We calculated the minimum direct gap and effective electron mass of 13 crystals of four elements. The calculations used GLLB-SC and were run in GPAW. Relaxation of the structures was done earlier, with PBEsol. The mean atomic mass comes from the formula, not from the calculations.

| crystal | structure | minimum direct gap (eV) | mean atomic mass (u) | electron mass (mₑ) |
|---|---|---|---|---|
| Hg3PbTe2Se2 | Cm | 0.87 | 152.76 | 0.16 |
| Cs2NaYBr6 | Fm-3m | 7.33 | 85.71 | 1.15 |
| HfTiSe2S2 | C2 | 2.83 | 74.74 | 1.41 |
| GaIn4AsP4 | Cm | 1.16 | 72.78 | 0.07 |
| Cs2NaYCl6 | Fm-3m | 8.76 | 59.04 | 1.32 |
| Mg2Sn2SeS3 | Cm | 1.72 | 57.65 | 0.38 |
| Zn3Sb2S2Cl8 | C2/m | 4.63 | 52.49 | 0.86 |
| AlGaAsP | P3m1 | 2.12 | 50.65 | 0.34 |
| Ba3ZrTi2O9 | Cmm2 | 4.57 | 49.53 | 0.85 |
| TiCd2SnO6 | R3 | 4.38 | 48.74 | 0.38 |
| Y3Sc2GaN6 | P3m1 | 2.18 | 42.53 | 0.36 |
| Zr2SiGe3N8 | Cm | 2.17 | 38.61 | 0.19 |
| Si3GeSn2N8 | Pm | 3.70 | 36.17 | 0.35 |

As a tendency, the effective electron mass is larger in crystals whose minimum direct gap is larger. An exception to the trend: Zn3Sb2S2Cl8 has a larger minimum direct gap than HfTiSe2S2 (4.63 eV against 2.83 eV), but a smaller effective electron mass (0.86 mₑ against 1.41 mₑ). The mean effective electron mass is 0.26 mₑ for the 3 crystals that contain gallium, and 0.70 mₑ for the others. The effective electron mass is largest for HfTiSe2S2 (1.41 mₑ) and smallest for GaIn4AsP4 (0.07 mₑ).